**Worked example: lattice parameter a and lattice parameter b of crystals of space group P1 that contain selenium**

We start with a table of 8 crystals of space group P1 that contain selenium. Its columns show the lattice parameter a and lattice parameter b, each calculated with SevenNet 0.13.0 at the SevenNet-l3i5+D3(BJ) level.

| crystal | a (Å) | b (Å) |
|---|---|---|
| Mo3Se2S4 | 5.54 | 5.540 |
| GeSnSe2S2 | 6.22 | 6.289 |
| Ge3SnSe4S4 | 6.24 | 6.271 |
| HfTi3Se8 | 6.27 | 6.040 |
| Hf3TiSe8 | 6.34 | 6.126 |
| ZnCu2SnSeS3 | 6.68 | 6.688 |
| Ga2TeSe2 | 6.86 | 6.874 |
| Bi4Sb4Te10SeS | 8.51 | 8.546 |

The lattice parameter a ranges from 5.54 Å for Mo3Se2S4 up to 8.51 Å for Bi4Sb4Te10SeS. In most cases, a crystal whose lattice parameter b is larger also has a larger lattice parameter a. Compare GeSnSe2S2 with HfTi3Se8. Although GeSnSe2S2 has the larger lattice parameter b of the two (6.289 Å and 6.040 Å), its lattice parameter a of 6.22 Å is smaller than the 6.27 Å of HfTi3Se8. It is worth remembering that not all of these crystals need to be makeable, and calculations of this kind cannot tell us which are. Some exist only on paper.